Calculations with PBEsol in the unnamed code give the work function and mean nearest-neighbour distance for the 10 films with (001) faces that contain silver in the table below.

| crystal | film | work function (eV) | mean nearest-neighbour distance (Å) |
|---|---|---|---|
| Ti2Ag3(001) | 10 Å, Ti at the surface | 4.319 | 2.8458 |
| Al2Co3Ag(001) | 12 Å, Ag at the surface | 4.620 | 2.4436 |
| In3Ag2Sn2(001) | 7 Å, Sn at the surface | 4.049 | 2.9287 |
| InCu2Ag2Sn(001) | 13 Å, In at the surface | 4.360 | 2.6841 |
| Al3Ag2(001) | 10 Å, Ag at the surface | 4.431 | 2.7493 |
| In2Ag3(001) | 10 Å, In at the surface | 4.240 | 2.8674 |
| ZrTiAg(001) | 12 Å, Ti at the surface | 3.993 | 2.8520 |
| Mg2AgHg3(001) | 14 Å, Ag at the surface | 4.146 | 2.8453 |
| In3Ag2Au2(001) | 7 Å, Au at the surface | 4.231 | 2.7257 |
| Cu2Ag2PdSn(001) | 13 Å, Pd at the surface | 4.932 | 2.6587 |

In most of the table, the work function falls as the mean nearest-neighbour distance rises, so that a larger mean nearest-neighbour distance tends to come with a smaller work function. One exception: Ti2Ag3(001) has a larger mean nearest-neighbour distance than In3Ag2Au2(001) (2.8458 Å against 2.7257 Å), while its work function is larger (4.319 eV against 4.231 eV). Of all the crystals in the table, In3Ag2Sn2(001) has the largest mean nearest-neighbour distance, 2.9287 Å, and Al2Co3Ag(001) the smallest, 2.4436 Å.